Lattice parameter a, minimum direct gap and lattice parameter b across a set of crystals of space group P2 that contain oxygen

For this report, 10 crystals of space group P2 that contain oxygen were studied. Their lattice parameter a, minimum direct gap and lattice parameter b, as calculated with PBE in CP2K 2026.2, are shown in the table. Calculations like these do not show whether all of these crystals can actually be made, and some of them exist only on paper.

| crystal | a (Å) | minimum direct gap (eV) | b (Å) |
|---|---|---|---|
| ZrSiGeO6 | 5.352 | 4.62 | 6.18 |
| LuScTaNbO8 | 4.938 | 3.59 | 5.75 |
| InCuW2O8 | 4.874 | 0.56 | 5.91 |
| HfSn3O8 | 4.870 | 1.77 | 5.82 |
| ScCuW2O8 | 4.814 | 0.95 | 5.82 |
| TiSn3O8 | 4.776 | 1.85 | 5.81 |
| HfTi3O8 | 4.670 | 2.67 | 5.62 |
| GaCuW2O8 | 4.664 | 0.49 | 5.72 |
| TaAl2BiO8 | 4.640 | 0.97 | 5.61 |
| AlCuW2O8 | 4.590 | 0.75 | 5.64 |

The largest lattice parameter b is found for ZrSiGeO6 and the smallest for TaAl2BiO8, with values of 6.18 Å and 5.61 Å. On the whole, the lattice parameter a tends to be larger where the lattice parameter b is larger.

ScCuW2O8 and LuScTaNbO8 go against this tendency. ScCuW2O8 has the larger lattice parameter b of the two (5.82 Å against 5.75 Å), but its lattice parameter a (4.814 Å) is smaller than that of LuScTaNbO8 (4.938 Å). The series AlCuW2O8 5.64 Å, GaCuW2O8 5.72 Å, InCuW2O8 5.91 Å changes only one element, which moves down a group of the periodic table. The lattice parameter b increases at each step.